**Comparing mean nearest-neighbour distance and density of states near the Fermi level across sheets that contain tungsten**

Below, the table shows the mean nearest-neighbour distance and density of states near the Fermi level of 6 sheets that contain tungsten, as we calculate them with PBE in GPAW.

| crystal | mean nearest-neighbour distance (Å) | DOS within 0.2 eV of the Fermi level (states/eV per atom) |
|---|---|---|
| ReWMo2Te8 | 2.71 | 0.274 |
| ReWMo2Se8 | 2.53 | 0.402 |
| WBrN | 2.25 | 0.552 |
| VWS4 | 2.38 | 0.496 |
| WMoTe4 | 2.75 | 0.173 |
| ReWMo2S8 | 2.40 | 0.376 |

As a rule, the table shows a lower density of states near the Fermi level for crystals whose mean nearest-neighbour distance is larger. Compared with ReWMo2S8, ReWMo2Se8 goes against the trend. It has a larger mean nearest-neighbour distance, 2.53 Å instead of 2.40 Å, and still its density of states near the Fermi level of 0.402 states/eV per atom is higher than the 0.376 states/eV per atom of ReWMo2S8. The density of states near the Fermi level ranges from 0.173 states/eV per atom for WMoTe4 up to 0.552 states/eV per atom for WBrN.